Calculations with PET-MAD-S 1.6 in UPET 0.3.1 were carried out for 14 crystals that contain lead, and the resulting density, formation energy and volume per atom are collected below. The column of mean atomic mass is derived from the chemical formula alone.

| crystal | structure | density (g/cm³) | formation energy (eV/atom) | volume per atom (Å³) | mean atomic mass (u) |
|---|---|---|---|---|---|
| Hg3PbTe2Se2 | R3m | 9.19 | −0.197 | 27.597 | 153 |
| PbTe | CsCl type | 8.73 | −0.252 | 31.855 | 167 |
| Sn2Pb | P2 | 8.40 | 0.120 | 29.289 | 148 |
| CdSiPb | P6_3/mmc | 8.21 | 0.465 | 23.454 | 116 |
| Pb2TeSe | Cm | 7.97 | −0.595 | 32.352 | 155 |
| Pb2TeSe | R-3m | 7.96 | −0.598 | 32.382 | 155 |
| ZrPb3F10 | Pmmm | 7.65 | −3.053 | 14.000 | 64 |
| GePb2Se3 | P-3m1 | 7.37 | −0.481 | 27.186 | 121 |
| CdPbS2 | Pmmn | 6.80 | −0.711 | 23.426 | 96 |
| MgPbF4 | Pmn2_1 | 6.56 | −3.063 | 12.980 | 51 |
| HgPb3S4 | P-43m | 5.97 | −0.369 | 33.067 | 119 |
| MgCdSn2PbS5 | Amm2 | 5.30 | −0.753 | 23.218 | 74 |
| Cs2SnPbBr6 | Fm-3m | 4.39 | −1.537 | 40.546 | 107 |
| Zr2ZnPbS6 | Pmm2 | 3.95 | −1.224 | 27.210 | 65 |

A general tendency is seen: as the formation energy becomes higher, the density mostly becomes higher too. The tendency does not hold for HgPb3S4 compared with ZrPb3F10. With formation energy values of −0.369 eV/atom and −3.053 eV/atom, their densities are 5.97 g/cm³ and 7.65 g/cm³, so the density of HgPb3S4 is lower. The formation energy is highest for CdSiPb, with 0.465 eV/atom, and lowest for MgPbF4, with −3.063 eV/atom.